### Table of formation energy, longitudinal speed of sound and Poisson's ratio, crystals of space group Pmn2_1

Listed: formation energy, longitudinal speed of sound and Poisson's ratio of 14 crystals of space group Pmn2_1. All values were calculated with PET-OMat-S in UPET.

```
crystal	formation energy (eV/atom)	longitudinal speed of sound (km/s)	Poisson's ratio
MgAu2SiS4	-0.55	2.1	0.2276
InNi2Bi	0.00	3.6	0.3619
CuAgAs2S2	-0.12	4.0	0.3575
GaNi2Sb	-0.24	4.2	0.3444
AuRuGe2	-0.06	4.2	0.3295
Al2SbAs	-0.29	5.1	0.2529
Ga2AsP	-0.36	5.2	0.2318
SrCaH4	-0.56	5.4	0.2044
TiWN	-0.86	6.2	0.2898
PdRuSi2	-0.58	6.4	0.2804
ScNbRu2Si2	-0.76	6.4	0.3204
MnCoP2	-0.64	7.0	0.2436
ScNbSi2	-0.71	7.2	0.2381
Ti2SiC	-0.53	7.8	0.2622
```

The highest formation energy in the table is found for InNi2Bi (0.00 eV/atom), the lowest for TiWN (-0.86 eV/atom). As a rule, the longitudinal speed of sound falls as the formation energy rises in this table. An exception is Ti2SiC: its formation energy is higher than that of TiWN (-0.53 eV/atom against -0.86 eV/atom), yet its longitudinal speed of sound is higher (7.8 km/s against 6.2 km/s). An exception is also observed between GaNi2Sb and MgAu2SiS4. With formation energy values of -0.24 eV/atom and -0.55 eV/atom, the higher formation energy belongs to GaNi2Sb. However, the longitudinal speed of sound of GaNi2Sb (4.2 km/s) is higher than that of MgAu2SiS4 (2.1 km/s). The formation energy of MgAu2SiS4 (-0.55 eV/atom) is close to that of SrCaH4 (-0.56 eV/atom). Their longitudinal speeds of sound, 2.1 km/s and 5.4 km/s, differ clearly.